### Computed minimum optical phonon frequency, elastic constant C44, mean nearest-neighbour distance and elastic constant C12: crystals of three elements

UPET 0.3.1 calculations with PET-OMAD-S give the minimum optical phonon frequency, elastic constant C44, mean nearest-neighbour distance and elastic constant C12 listed here for 20 crystals of three elements.

\begin{tabular}{lrrrrr}
\hline
crystal & structure & min. optical phonon at Γ (cm⁻¹) & C44 (GPa) & mean nearest-neighbour distance (Å) & C12 (GPa) \\
\hline
Ca2CdH6 & I4/mmm & -305 & 2.31 & 2.069 & 8.54 \\
Cd2PI & P3m1 & 45 & 6.13 & 2.588 & 38.18 \\
KCdCl3 & cubic perovskite & -29 & 9.61 & 2.792 & 19.17 \\
MgHgS2 & P6\_3mc & 22 & 12.84 & 2.473 & 51.69 \\
LiAuSn2 & P-3m1 & 100 & 21.28 & 2.735 & 46.08 \\
NbAuN2 & R-3m & 13 & 21.54 & 2.042 & 110.04 \\
CaLaSn6 & P4/mmm & 45 & 26.49 & 3.312 & 47.03 \\
Si3Ge9Sn4 & P3m1 & 25 & 26.65 & 2.484 & 39.55 \\
CaWO4 & I4\_1/a & 72 & 27.99 & 1.902 & 69.64 \\
LiHgP & half-Heusler & 158 & 36.47 & 2.623 & 43.65 \\
Li2InCd & F-43m & 125 & 42.50 & 2.881 & 36.41 \\
Si6SnC & R3m & 103 & 44.96 & 2.152 & 66.20 \\
ZnSnP2 & I-42d & 79 & 48.07 & 2.400 & 54.11 \\
TiGa2Ag & P4/mmm & 109 & 52.72 & 2.776 & 84.61 \\
Ta5W4Mo & P4/mmm & 38 & 56.26 & 2.773 & 188.30 \\
InBN2 & R3m & 193 & 68.74 & 1.703 & 268.10 \\
Sc3InN & Pm-3m & 150 & 80.75 & 2.390 & 54.42 \\
LaNi2Si2 & I4/mmm & 118 & 82.03 & 2.474 & 74.71 \\
VCoSi & half-Heusler & 315 & 103.36 & 2.323 & 128.48 \\
Hf4TaC5 & R-3m & 83 & 200.14 & 2.276 & 122.27 \\
\hline
\end{tabular}

Crystals with a higher elastic constant C44 mostly have a higher minimum optical phonon frequency as well. Hf4TaC5 does not fit this trend. Its elastic constant C44 is higher than that of LiHgP (200.14 GPa against 36.47 GPa), yet its minimum optical phonon frequency is lower (83 cm⁻¹ against 158 cm⁻¹). Ta5W4Mo is also an exception. Its elastic constant C44 is higher than that of LiAuSn2 (56.26 GPa against 21.28 GPa), yet its minimum optical phonon frequency is lower (38 cm⁻¹ against 100 cm⁻¹). The minimum optical phonon frequency is highest for VCoSi, at 315 cm⁻¹, and lowest for Ca2CdH6, at -305 cm⁻¹. Split by whether they contain calcium, the crystals give mean minimum optical phonon frequency values of -63 cm⁻¹ (3 crystals) and 97 cm⁻¹ (the rest). Imaginary phonon frequencies appear in the table with a minus sign. Their presence means the structure cannot be stable in this form.